The following table gives calculated band gaps for 7 crystals of space group C222_1. The calculations used PBE0@PBE and were carried out in GPAW 26.7.0. The structures used here were first relaxed with r2SCAN. The tabulated values were then calculated on those fixed structures. The mean atomic mass follows from the formula, so it does not depend on the method used.

\begin{tabular}{lrr}
\hline
crystal & band gap (eV) & mean atomic mass (u) \\
\hline
Al3SbAs2 & 2.5 & 58.76 \\
SnO2 & 4.7 & 50.24 \\
SnSiO4 & 5.7 & 35.13 \\
GeO2 & 6.2 & 34.88 \\
SiGeO4 & 7.2 & 27.45 \\
SiO2 & 8.3 & 20.03 \\
CO2 & 10.1 & 14.67 \\
\hline
\end{tabular}

The largest band gap in the table belongs to CO2, and the smallest band gap belongs to Al3SbAs2. The ranking by band gap is the exact reverse of the ranking by mean atomic mass for every crystal in the table. A clean group trend appears in CO2 10.1 eV, SiO2 8.3 eV, GeO2 6.2 eV, SnO2 4.7 eV: as one element moves down its group, the band gap falls step by step.